**Calculated band gap on the k-point mesh and maximum atomic spin moment of crystals that contain potassium**

The band gap on the k-point mesh and maximum atomic spin moment shown below were not measured but calculated, with r2SCAN in VASP, for 13 crystals that contain potassium. Before these calculations, the crystal structures had already been relaxed with a different method, PBE+U. A gap below 0.1 eV counts as zero. The values of mean atomic mass are not outcomes of the calculations but follow from the formula of each crystal.

```
crystal              mean atomic mass (u)  gap on the k-point mesh (eV)  max. spin moment of an atom (μB)
KHfCoF7 (Cmcm)                       41.0                          1.72                               2.8
RbK2FeF6 (P2_1/c)                    33.3                          2.85                               4.3
K2Ti7Cr2O19 (C2/m)                   27.4                          0.00                               2.2
K2Cr4O9 (P4_2/m)                     28.7                          0.41                               2.0
KYNi6O8 (R-3)                        38.0                          0.00                               0.1
K2TlFeF6 (Fm-3m)                     45.2                          1.88                               4.3
RbK3V2O6 (P6_3/mcm)                  33.4                          0.00                               1.1
KNb3Mn2O10 (P4/mmm)                  36.7                          1.34                               4.6
K2MnSe2O6 (R-3m)                     35.2                          3.24                               4.6
K2Fe3SnF12 (C2/m)                    32.9                          0.00                               3.7
KFe2F5 (C2/c)                        30.7                          0.52                               3.7
K2VF6 (Cmcm)                         27.0                          0.79                               1.0
KMnCdF6 (Imma)                       35.6                          1.78                               3.8
```

The mean maximum atomic spin moment is 4.3 μB for the 3 crystals that contain manganese and 2.5 μB for the crystals that remain. There is a clear trend between the band gap on the k-point mesh and the maximum atomic spin moment. On the whole, the crystals with a larger band gap on the k-point mesh also show a larger maximum atomic spin moment. We should not expect the rule to hold for every pair. For K2VF6 and K2Fe3SnF12, the band gap on the k-point mesh values are 0.79 eV and 0.00 eV, so K2VF6 has the larger one, but the maximum atomic spin moment values are 1.0 μB and 3.7 μB, and the maximum atomic spin moment of K2VF6 is smaller.